## Results for point defects in crystals that contain lithium: maximum shift of a host atom and defect formation energy

All values in the table come from AM05 calculations in SIESTA 5.4.2, and they cover the maximum shift of a host atom and defect formation energy of 8 point defects in crystals that contain lithium.

```
crystal     crystal structure                                                                         defect  max. shift of a host atom (Å)  defect formation energy (eV)
Li6SbAs                  R-3m                     Li vacancy (next to 1 As, 4 Li and 3 Sb), cell of 31 atoms                           0.80                         1.056
LiMgSb           half-Heusler                                                   Li vacancy, cell of 47 atoms                           0.59                         0.237
Cs2LiSbCl6             P4/mmm                                               H interstitial, cell of 31 atoms                           0.50                         0.530
Li6BrClO2              P4/mmm                                    Li vacancy (10-fold site), cell of 29 atoms                           0.13                         3.808
LiMgAs           half-Heusler                                              Li interstitial, cell of 25 atoms                           0.10                         0.593
Li4In2CdPd                R3m                              Cd-on-Li antisite (site 2 of 4), cell of 32 atoms                           0.06                         0.096
LiHg                CsCl type                                            Li-on-Hg antisite, cell of 32 atoms                           0.04                         1.925
LiAl                 I4_1/amd  Al-on-Li antisite, −0.75% biaxial strain in the (001) plane, cell of 32 atoms                           0.04                         0.757
```

In terms of defect formation energy, the range runs from 0.096 eV for the Cd-on-Li antisite in Li4In2CdPd up to 3.808 eV for the Li vacancy in Li6BrClO2. As far as this table goes, knowing the maximum shift of a host atom tells you little about the defect formation energy. For the defects, I assumed neutral charge, with energies given for exchange of atoms with the pure elements.